## Calculated volume per atom, formation energy and density for crystals that contain tellurium

Listed below are 10 crystals that contain tellurium together with their volume per atom, formation energy and density, as obtained from calculations with LDA in CP2K. No calculation is involved in the mean atomic mass, which is fixed by the chemical formula.

| crystal | structure | volume per atom (Å³) | formation energy (eV/atom) | density (g/cm³) | mean atomic mass (u) |
|---|---|---|---|---|---|
| Zn4CdTe4Se | R-3m | 22.240 | −0.2171 | 7.193 | 96.33 |
| BiAsTeSe2 | R3m | 26.193 | −0.1962 | 7.220 | 113.89 |
| Mg4TeS3 | Amm2 | 24.846 | −1.2317 | 2.682 | 40.12 |
| In3Ag3Te5Se | Cm | 25.003 | −0.2048 | 7.666 | 115.42 |
| TiMoTe3S | P3m1 | 23.386 | −0.6238 | 6.612 | 93.11 |
| Zn6Te4SeS | P-4m2 | 24.836 | −0.5165 | 5.648 | 84.48 |
| ScAsTe2Se | R3m | 25.242 | −0.7661 | 5.974 | 90.81 |
| Zn4Te3Se | P-4m2 | 25.904 | −0.4730 | 5.796 | 90.41 |
| BiAsTe2S | R3m | 27.176 | −0.1777 | 6.980 | 114.23 |
| Cr3TlTe3 | P6_3/m | 22.061 | −0.1669 | 7.991 | 106.17 |

Among the entries, BiAsTe2S has the largest volume per atom, at 27.176 Å³, and Cr3TlTe3 has the smallest volume per atom, at 22.061 Å³. Comparing the columns for volume per atom and mean atomic mass reveals no consistent trend. Separating out the 3 crystals that contain arsenic gives a mean volume per atom of 26.204 Å³ for this subset and 24.039 Å³ for the others.